Density, maximum atomic spin moment and band gap for a set of crystals of space group I-4m2 that contain oxygen

Using VASP with PBEsol, we calculated the density, maximum atomic spin moment and band gap of 11 crystals of space group I-4m2 that contain oxygen. Here are the numbers. The mean atomic mass in the table comes straight from the formula, not from the calculations.

```
crystal      density (g/cm³)  max. spin moment of an atom (μB)  band gap (eV)  mean atomic mass (u)
ZrTi2NbO8                4.8                               0.4           0.00                    34
Li2FeCuO4                4.9                               2.8           0.00                    25
NbMnO4                   4.9                               3.5           0.00                    35
ErScP2O8                 5.0                               2.9           0.00                    34
LaEuV2O8                 5.0                               6.0           0.00                    43
La2Ti3MnO10              5.4                               4.4           0.38                    40
MnTeO                    5.8                               2.8           0.00                    66
ErVO4                    6.0                               2.9           0.00                    47
ErNbO4                   6.2                               2.9           0.00                    54
LaNdAg2O4                7.5                               2.7           0.00                    70
ErTaO4                   7.9                               2.9           0.00                    69
```

As a rule of thumb for this table, the higher the mean atomic mass, the higher the density, although the trend is not strict. One exception is ZrTi2NbO8 compared with Li2FeCuO4: ZrTi2NbO8 has the higher mean atomic mass of the two (34 u against 25 u), yet its density is lower (4.8 g/cm³ against 4.9 g/cm³). We can follow one group of the periodic table in the series ErVO4 6.0 g/cm³, ErNbO4 6.2 g/cm³, ErTaO4 7.9 g/cm³. With each step down, the density rises.